Volume per atom, band gap and density of crystals of space group R3c that contain oxygen

Below are volume per atom, band gap and density of 7 crystals of space group R3c that contain oxygen, calculated with PBE+U using VASP. Mean atomic masses come straight from the formulas, not from the calculations.

```
crystal,volume per atom (Å³),band gap (eV),mean atomic mass (u),density (g/cm³)
CrAlO3,9.5,2.90,25.39,4.4
ScCrO3,11.0,2.53,28.99,4.4
CrGaO3,10.2,2.52,33.94,5.5
ZrMnO3,12.5,3.67,38.83,5.1
ZrFeO3,12.1,2.89,39.01,5.4
CrInO3,11.5,2.00,42.96,6.2
FeSbO3,13.4,2.16,45.12,5.6
```

Crystals with a higher mean atomic mass mostly have a larger volume per atom as well. CrInO3 and ZrMnO3 go against this: CrInO3 has the higher mean atomic mass of the two (42.96 u against 38.83 u), yet its volume per atom is smaller, 11.5 Å³ against 12.5 Å³. The largest volume per atom in the table belongs to FeSbO3, at 13.4 Å³, and the smallest to CrAlO3, at 9.5 Å³. CrAlO3 9.5 Å³, CrGaO3 10.2 Å³, CrInO3 11.5 Å³: one element steps down its group, and the volume per atom goes up with each step. For the 4 entries that contain chromium, the mean volume per atom comes to 10.6 Å³, while the rest come to 12.7 Å³.